### Density, mean nearest-neighbour distance and minimum optical phonon frequency of crystals of space group Fm-3m

This data set lists the density, mean nearest-neighbour distance and minimum optical phonon frequency of 13 crystals of space group Fm-3m, all calculated with PET-OMat-S in UPET 0.3.1.

```
crystal     density (g/cm³)  mean nearest-neighbour distance (Å)  min. optical phonon at Γ (cm⁻¹)
LiScAg2Cl6              3.3                                2.664                             -116
K3LuI6                  3.5                                3.305                              -48
Cs2NaMoF6               4.5                                2.358                               67
LiTl2SbI6               5.2                                3.187                              -39
Li3Au                   5.8                                2.720                              159
Ba2TiMoO6               6.3                                2.182                              119
Sr2TaGaO6               6.8                                2.159                             -102
AlFe3                   6.9                                2.480                              200
Ba2TaInO6               7.5                                2.218                               60
Ni3Ag                   9.4                                2.533                              166
TaPb2BiO6               9.4                                2.233                             -202
MnFePd6                10.5                                2.760                               60
Au7Mo                  17.1                                2.938                               54
```

The highest density in the table belongs to Au7Mo, at 17.1 g/cm³. The lowest belongs to LiScAg2Cl6, at 3.3 g/cm³. There is no clear connection between the minimum optical phonon frequency and the density among these crystals. If the table is split into the 3 crystals that contain lithium and the rest, the mean density is 4.8 g/cm³ for the first group and 8.2 g/cm³ for the second. In the phonon tables, a negative frequency is the usual way of writing an imaginary one. Such a value means that the structure is not stable in this form. Some of these crystals exist only on paper, and calculations of this kind do not show which of them can be made.